Crystals of two elements: volume per atom and density

For each of 8 crystals of two elements, volume per atom and density are given. These were obtained with PBE, run in VASP.

```
crystal,volume per atom (Å³),density (g/cm³)
Ca3Nb (P6_3/mmc),31.6,2.8
TiTe2 (Pmmm),30.6,5.5
LiSn2 (cubic Laves),28.4,4.8
Ge2Sn (CdI2 type),22.7,6.4
PtAs (zinc blende),22.2,10.1
Pd4Os (P6/mmm),18.6,11.0
BAs2 (Pmmm),15.8,5.6
WP (CsCl type),13.7,13.0
```

A tendency is seen: as the density rises, the volume per atom mostly falls. Compare PtAs (density 10.1 g/cm³, volume per atom 22.2 Å³) with BAs2 (density 5.6 g/cm³, volume per atom 15.8 Å³). PtAs has the higher density, yet the larger volume per atom. PtAs is denser than BAs2, although its volume per atom is larger. This is explained by its heavier atoms: the mean atomic mass is 135 u for PtAs against 54 u for BAs2. Density is mean atomic mass divided by volume per atom.

Densities from PBE are usually slightly too low, since the volumes it gives are usually slightly larger than measured.